For 13 crystals that contain strontium, band gaps were calculated with LAK, using VASP. The results are collected below. Before these calculations, the structures were relaxed with PBE. The mean atomic mass is not a calculated result. It follows from the chemical formula.

| crystal | band gap (eV) | mean atomic mass (u) |
|---|---|---|
| SrCaCu2O4 (P4/mmm) | 0.000 | 40 |
| SrCaMn2O6 (P4/mmm) | 0.000 | 33 |
| Sr2TaVO6 (P4/mmm) | 0.000 | 50 |
| Sr2MnPtO6 (P4/mmm) | 0.000 | 52 |
| SrCaCu2Se4 (P4/mmm) | 0.000 | 71 |
| Sr2FePtO6 (P4/mmm) | 0.000 | 52 |
| Sr4Bi2O (I4/mmm) | 1.128 | 112 |
| SrCu2B2O6 (I4/mcm) | 1.268 | 30 |
| SrTi2PbO6 (P4/mmm) | 2.434 | 49 |
| SrCaTi2O6 (P4/mmm) | 2.449 | 32 |
| Sr2TiSnO6 (P4mm) | 3.570 | 44 |
| SrCaZr2O6 (P4/mmm) | 3.998 | 41 |
| Sr2ZrHfO6 (P4/mmm) | 4.130 | 54 |

Knowing the mean atomic mass of a crystal in this table says little about its band gap. Crystals that contain titanium, 3 in number, average 2.818 eV in band gap, compared with 1.052 eV for the rest.